The table lists band gap and mean nearest-neighbour distance for 15 films that contain aluminium. All values were calculated with PBE in VASP.

\begin{tabular}{lrrrr}
\hline
crystal & crystal structure & film & band gap (eV) & mean nearest-neighbour distance (Å) \\
\hline
LaAlO3(100) & I4/mcm & 5.4 Å & 3.55 & 1.9584 \\
Al3B3AsN5(11-20) & – & 9 Å, As at the surface & 1.50 & 1.6480 \\
MgAl2C2(10-11) & P-3m1 & 5.2 Å & 1.28 & 2.0726 \\
AlInO3(10-10) & P6\_3/mmc & 8.5 Å & 1.27 & 1.9216 \\
Al2GaAs2P(100) & I-4m2 & 8.0 Å & 1.13 & 2.4114 \\
Al3In2SbAs4(11-20) & R3m & 8.5 Å & 1.12 & 2.5252 \\
AlGa2Sb3(11-20) & P3m1 & 4.4 Å & 1.08 & 2.6452 \\
AlB2P3(11-20) & P3m1 & 8.5 Å & 0.48 & 2.0119 \\
Al3Ga2As2P3(100) & Imm2 & 5.9 Å & 0.46 & 2.3833 \\
AlP(110) & zinc blende & 5.8 Å & 0.44 & 2.3531 \\
Al2Pd(111) & antifluorite & 6.9 Å & 0.00 & 2.5116 \\
NbAlCo2(110) & P4/mmm & 7.9 Å & 0.00 & 2.5002 \\
Al2CoRu(110) & Heusler & 6.2 Å & 0.00 & 2.5111 \\
Ti3Al(10-10) & – & 11 Å, Al at the surface & 0.00 & 2.6374 \\
TiAlRu2(110) & – & 8 Å, Ti at the surface & 0.00 & 2.5948 \\
\hline
\end{tabular}

The mean nearest-neighbour distance ranges from 1.6480 Å for Al3B3AsN5(11-20) to 2.6452 Å for AlGa2Sb3(11-20). Where the mean nearest-neighbour distance is larger, the band gap is usually smaller. The tendency fails for AlGa2Sb3(11-20) and NbAlCo2(110). The mean nearest-neighbour distance is 2.6452 Å for AlGa2Sb3(11-20) and 2.5002 Å for NbAlCo2(110). The band gap is 1.08 eV for AlGa2Sb3(11-20) and 0.00 eV for NbAlCo2(110), so that of AlGa2Sb3(11-20) is larger. The mean nearest-neighbour distance hardly separates LaAlO3(100) (1.9584 Å) from AlInO3(10-10) (1.9216 Å). The band gap does, at 3.55 eV against 1.27 eV.